The mean nearest-neighbour distance and work function of 15 films that contain bismuth are given below. These values come from calculations with PBEsol in VASP.

\begin{tabular}{lrrrr}
\hline
crystal & crystal structure & film & mean nearest-neighbour distance (Å) & work function (eV) \\
\hline
Ga3Bi2P(110) & – & 13 Å, P at the surface & 2.56 & 4.79 \\
Ge2BiSbTe5(010) & Cm & 9.1 Å & 2.80 & 4.61 \\
Au3Bi(100) & Pmmn & 6.8 Å & 2.79 & 4.54 \\
LiPd2Bi(110) & P4/mmm & 7.2 Å & 2.71 & 4.31 \\
In5Bi3As2(100) & – & 12 Å, As at the surface & 2.88 & 4.26 \\
PdBi2(010) & C2/m & 6.4 Å & 2.78 & 4.20 \\
BaRu2BiAs(101) & – & 8 Å, Bi at the surface & 2.62 & 4.18 \\
AuSnBi(111) & – & 8 Å, Sn at the surface & 3.00 & 4.09 \\
Ga2AuBi3(11-20) & P6/mmm & 5.4 Å & 2.79 & 3.99 \\
Mg4GaBi(11-20) & R-3m & 7.0 Å & 2.74 & 3.89 \\
Y2CoAgBi2(11-20) & R3m & 7.0 Å & 2.70 & 3.81 \\
LaBi(001) & rock salt & 13.1 Å & 3.24 & 3.80 \\
NaBi(110) & P4/mmm & 12.0 Å & 3.33 & 3.58 \\
Ca4Bi2O(100) & I4/mmm & 11.8 Å & 2.67 & 3.24 \\
Ce2BiO2(101) & I4/mmm & 3.8 Å & 2.38 & 2.41 \\
\hline
\end{tabular}

Plotting the mean nearest-neighbour distance against the work function would give a scattered picture. In this table the two show no clear connection. Look at the column for the work function. Its largest entry, 4.79 eV, is that of Ga3Bi2P(110). Its smallest entry, 2.41 eV, is that of Ce2BiO2(101).